**Distance to the site's neighbours and change in volume per atom of point defects in crystals that contain indium**

The table lists the distance to the site's neighbours and change in volume per atom of 12 point defects in crystals that contain indium. All values were calculated with SevenNet-0 in SevenNet 0.13.0.

```
crystal      crystal structure                                             defect  mean distance to neighbours (Å)  change in volume (%)
InAlN2                    P3m1                                            16.7% C                             2.15                  1.27
GaIn3O6                     R3                          F-doped, cell of 40 atoms                             2.33                  0.88
Sc2AlInN4                 C2/m                         Ga-doped, cell of 32 atoms                             2.21                  0.79
InO                     I4/mmm                                           5.56% Pb                             2.34                  0.72
AlIn3P4                  P-42m  6.25% Se, −2.4% biaxial strain in the (001) plane                             2.65                  0.51
In2AsP                   P-4m2                                           12.5% Cd                             2.61                  0.44
AlInAsP                   P3m1                         Si-doped, cell of 36 atoms                             2.53                 -0.08
GaIn5N6                   Pmm2                          O-doped, cell of 24 atoms                             2.23                 -0.24
Y2Sc5InN8                 C222                                             10% Ti                             2.21                 -1.28
Sc3In2N5                  Immm                         Al-doped, cell of 30 atoms                             2.18                 -1.35
Ga4InAs5                   I-4                                           8.33% Be                             2.33                 -1.90
La2InRu6Si3               Pmm2                          Y-doped, cell of 24 atoms                             3.47                 -2.18
```

The largest change in volume per atom in the table is that of InAlN2 with 16.7% C, 1.27 %. The smallest is that of Y-doped La2InRu6Si3, -2.18 %. In this set, the distance to the site's neighbours does not follow the change in volume per atom in any clear way. For the 4 crystals that contain aluminium, the mean change in volume per atom is 0.62 %, against -0.61 % for the rest.